# Crystals of four elements, computed mean nearest-neighbour distance, bulk modulus and shear modulus

The table lists mean nearest-neighbour distance, bulk modulus and shear modulus for 12 crystals of four elements, calculated with EAM in LAMMPS.

```
crystal       structure  mean nearest-neighbour distance (Å)  bulk modulus (GPa)  shear modulus (GPa)
Fe2Co2Ni3Pt        I4mm                                 2.50               171.4                56.10
FeCoNiPd           P4mm                                 2.47               167.4                47.17
Co2NiCuPt2       Pmn2_1                                 2.54               195.9                54.32
AlFeCu3Pd3        P-4m2                                 2.66               138.1                37.05
Co2Ni2PdPt3        P4mm                                 2.60               209.1                60.82
Fe2CoNi2Pt3        Pmmm                                 2.54               193.5                46.16
AlNiCuPt          F-43m                                 2.54               150.8                30.65
FeCo3Ni3Pd5        P31m                                 2.60               158.9                47.98
Fe2NiCu4Pt         Amm2                                 2.51               138.8                48.65
Al2CoPtMo12        Fm-3                                 2.58               215.9               100.38
Fe3Ag4Pd3Pt2       P2/m                                 2.71               172.5                57.77
Fe6Co6NiPt         P4mm                                 2.45               189.1                67.63
```

The highest bulk modulus in the table belongs to Al2CoPtMo12 (215.9 GPa), the lowest to AlFeCu3Pd3 (138.1 GPa). As a rule, the bulk modulus is higher in crystals whose shear modulus is higher. Fe2Co2Ni3Pt and Fe2CoNi2Pt3 break the pattern. Shear modulus: 56.10 GPa for Fe2Co2Ni3Pt, 46.16 GPa for Fe2CoNi2Pt3. Bulk modulus: 171.4 GPa for Fe2Co2Ni3Pt, 193.5 GPa for Fe2CoNi2Pt3, so the bulk modulus of Fe2Co2Ni3Pt is lower. The 8 crystals that contain cobalt have a mean bulk modulus of 187.7 GPa. The others average 150.1 GPa.